Computed Fermi velocity, density of states near the Fermi level and density for crystals of two elements

The table that follows reports the Fermi velocity, density of states near the Fermi level and density of 10 crystals of two elements, each calculated with PBEsol+SOC in the unnamed plane-wave code.

```
crystal	mean Fermi velocity (×10⁵ m/s)	DOS within 0.2 eV of the Fermi level (states/eV per atom)	density (g/cm³)
PtGe (I-4m2)	7.22	0.49	13.3
ThAs (CsCl type)	4.53	0.82	10.9
ThSn (CsCl type)	3.11	1.52	10.4
HgTe (rock salt)	8.26	0.54	10.1
LaHg (CsCl type)	3.27	1.36	10.0
ZnTe (rock salt)	6.06	0.52	7.1
InGe (I-4m2)	10.52	0.49	7.0
GeSn (I-4m2)	12.34	0.43	7.0
GaGe (I-4m2)	11.62	0.44	6.5
SiGe (I-4m2)	13.21	0.36	5.0
```

- There is a broad tendency for the density to be lower in crystals whose Fermi velocity is higher.
- Compare PtGe with LaHg. The Fermi velocity is higher for PtGe (7.22 ×10⁵ m/s against 3.27 ×10⁵ m/s), but the density of PtGe is higher (13.3 g/cm³ against 10.0 g/cm³).
- The highest density in the table belongs to PtGe (13.3 g/cm³), and the lowest belongs to SiGe (5.0 g/cm³).